# Density, mean nearest-neighbour distance and formation energy for a set of crystals of space group P3m1 that contain lead

We calculated the density, mean nearest-neighbour distance and formation energy of 8 crystals of space group P3m1 that contain lead with PBEsol in the unnamed plane-wave code and give the results in the table. Unlike the other columns, the mean atomic mass comes from the formula, not from the calculations.

| crystal | density (g/cm³) | mean atomic mass (u) | mean nearest-neighbour distance (Å) | formation energy (eV/atom) |
|---|---|---|---|---|
| Si11Pb | 3.4 | 43.01 | 2.37 | 0.12 |
| Si6Ge7Pb2C | 5.2 | 68.96 | 2.35 | 0.32 |
| Si5Ge5Pb2 | 5.3 | 76.50 | 2.43 | 0.19 |
| Ge15Pb | 5.7 | 81.04 | 2.48 | 0.08 |
| Si7Pb5 | 6.3 | 102.72 | 2.54 | 0.42 |
| GePb3C2 | 9.0 | 119.71 | 2.43 | 1.15 |
| PbSbCl | 6.5 | 121.47 | 3.02 | -0.08 |
| Cd2Pb2Te3Se | 6.0 | 137.62 | 2.87 | -0.28 |

In most cases a crystal whose density is higher than another's also has a mean atomic mass that is higher. Compare GePb3C2 and Cd2Pb2Te3Se: the density is 9.0 g/cm³ for GePb3C2 and 6.0 g/cm³ for Cd2Pb2Te3Se, while the mean atomic mass is 119.71 u and 137.62 u. So here the higher density goes with the lower mean atomic mass. Why is Cd2Pb2Te3Se less dense than GePb3C2 when its atoms are heavier? Its volume per atom is 37.8 Å³, compared with 22.0 Å³ for GePb3C2. Since density is mean atomic mass over volume per atom, this difference in volume decides the matter. Averaged over the 4 crystals that contain silicon, the density is 5.0 g/cm³. Over the rest it is 6.8 g/cm³. The highest density in the set belongs to GePb3C2 at 9.0 g/cm³, the lowest to Si11Pb at 3.4 g/cm³.